This table covers 6 crystals that contain platinum. It gives their mean nearest-neighbour distance, minimum direct gap and formation energy, calculated with PBE. The program was GPAW 26.7.0.

| crystal | mean nearest-neighbour distance (Å) | minimum direct gap (eV) | formation energy (eV/atom) |
|---|---|---|---|
| CaZnPt2F12 (P-1) | 1.9839 | 2.27 | −2.03 |
| PtO2 (Pnnm) | 2.0263 | 0.81 | −0.47 |
| BaPtF6 (R-3) | 2.0463 | 2.66 | −2.38 |
| Ti2Pt2SeS7 (Cm) | 2.3628 | 0.67 | −0.77 |
| ZnPtSe2 (C2/m) | 2.4385 | 0.96 | −0.30 |
| PtTeS (F-43m) | 2.5148 | 0.79 | −0.36 |

The mean nearest-neighbour distance ranges from 1.9839 Å for CaZnPt2F12 to 2.5148 Å for PtTeS. There is a positive tendency. Where the mean nearest-neighbour distance is larger, the formation energy is mostly higher too. Compare BaPtF6 and CaZnPt2F12. The mean nearest-neighbour distance of BaPtF6 is larger: 2.0463 Å against 1.9839 Å. But its formation energy is lower: −2.38 eV/atom against −2.03 eV/atom. A close mean nearest-neighbour distance does not imply a close formation energy. For PtO2 the values are 2.0263 Å and −0.47 eV/atom. For BaPtF6 they are 2.0463 Å and −2.38 eV/atom.